# Calculated distance to the site's neighbours and change in volume per atom for point defects in crystals that contain silver

For 8 point defects in crystals that contain silver I calculated the distance to the site's neighbours and change in volume per atom with PET-OMat-S, using UPET 0.3.1, and collected the results in the table below.

```
crystal,crystal structure,defect,mean distance to neighbours (Å),change in volume (%)
AgAu3,Cu3Au type,"Mg-doped, cell of 32 atoms",2.9153,-0.2
Ag3Pt,Cu3Au type,"Co-doped, cell of 32 atoms",2.8620,-0.4
Al2CuAg,P2/m,"12.5% Ge, +2.4% biaxial strain in the (001) plane",2.8525,0.6
CuAg2Sn,Pmm2,25% Ga,2.8479,-2.6
Ag3SBr,R3,14.3% Se,2.7449,0.1
Cu4AgRh3,P3m1,6.25% Mn,2.6520,-0.1
Sr2AgPtAs2,P-6m2,"Au-doped, cell of 24 atoms",2.5527,-0.1
LiTa2AgO6,R3,"Mo-doped, cell of 40 atoms",2.0004,-0.3
```

In this set, Mg-doped AgAu3 has the largest distance to the site's neighbours, 2.9153 Å, and Mo-doped LiTa2AgO6 the smallest, 2.0004 Å. For these crystals, knowing the change in volume per atom doesn't tell you much about the distance to the site's neighbours.